# Densities of states near the Fermi level for a set of crystals of space group Cmmm

Listed are 17 crystals of space group Cmmm together with their densities of states near the Fermi level. The values were calculated in GPAW with PBE. The structural parameters on which these values rest were obtained in an earlier relaxation with PBEsol. While the other quantities are calculated, the mean atomic mass is fixed by the chemical formula.

| crystal | mean atomic mass (u) | DOS within 0.2 eV of the Fermi level (states/eV per atom) |
|---|---|---|
| Al5Cu | 33 | 0.369 |
| TiAl2 | 34 | 0.429 |
| Nb2V2CN3 | 43 | 0.572 |
| NbSnS4 | 57 | 0.324 |
| NbWO4 | 57 | 0.478 |
| MoSnS4 | 57 | 0.509 |
| Ni3Cu | 60 | 1.278 |
| CrCoBr4 | 72 | 0.723 |
| InCo2Ni | 73 | 1.508 |
| Nb2W2CN3 | 76 | 0.514 |
| TaWSi4 | 80 | 0.229 |
| CuRu | 82 | 1.303 |
| Zr3Cu2Rh | 84 | 0.878 |
| Ge3Sn | 84 | 0.436 |
| ZrHf3C4 | 84 | 0.141 |
| AgMo | 102 | 0.677 |
| AlTl | 116 | 0.449 |

No consistent relation between the density of states near the Fermi level and the mean atomic mass can be seen in these data. The highest density of states near the Fermi level in the table belongs to InCo2Ni (1.508 states/eV per atom), the lowest to ZrHf3C4 (0.141 states/eV per atom). The density of states near the Fermi level hardly distinguishes TiAl2 (0.429 states/eV per atom) from Ge3Sn (0.436 states/eV per atom), whereas the mean atomic mass does, being 34 u for the former and 84 u for the latter.